The numbers in this table are calculated, not measured: mean nearest-neighbour distances for 13 crystals that contain gallium, from vdW-DF runs in SIESTA 5.4.2. The column for mean atomic mass is just taken from the formula, no calculation involved.

| crystal | structure | mean nearest-neighbour distance (Å) | mean atomic mass (u) |
|---|---|---|---|
| Al3GaO6 | R3 | 1.900 | 25 |
| GaAlN2 | P-4m2 | 1.940 | 31 |
| ScAl2GaO6 | R3 | 1.941 | 26 |
| GaCuO2 | P6_3/mmc | 1.942 | 41 |
| AlGaIn2N4 | Fmm2 | 2.012 | 48 |
| LuGaFeO4 | R3m | 2.044 | 52 |
| GaInN2 | P3m1 | 2.055 | 53 |
| LaGaO3 | I4/mcm | 2.124 | 51 |
| ScAlGa2N4 | R3m | 2.154 | 33 |
| Sc3AlGaN5 | Cm | 2.165 | 30 |
| AlGaIn2P4 | Fmm2 | 2.470 | 56 |
| GaInP2 | P3m1 | 2.500 | 62 |
| AlGaIn2Sb4 | Fmm2 | 2.795 | 102 |

The mean nearest-neighbour distance runs from 1.900 Å for Al3GaO6 up to 2.795 Å for AlGaIn2Sb4. There is a general tendency for a higher mean atomic mass to come with a larger mean nearest-neighbour distance. AlGaIn2N4 and Sc3AlGaN5 don't fit this. The mean atomic mass of AlGaIn2N4 is higher (48 u vs. 30 u), but its mean nearest-neighbour distance of 2.012 Å is smaller than the 2.165 Å of Sc3AlGaN5.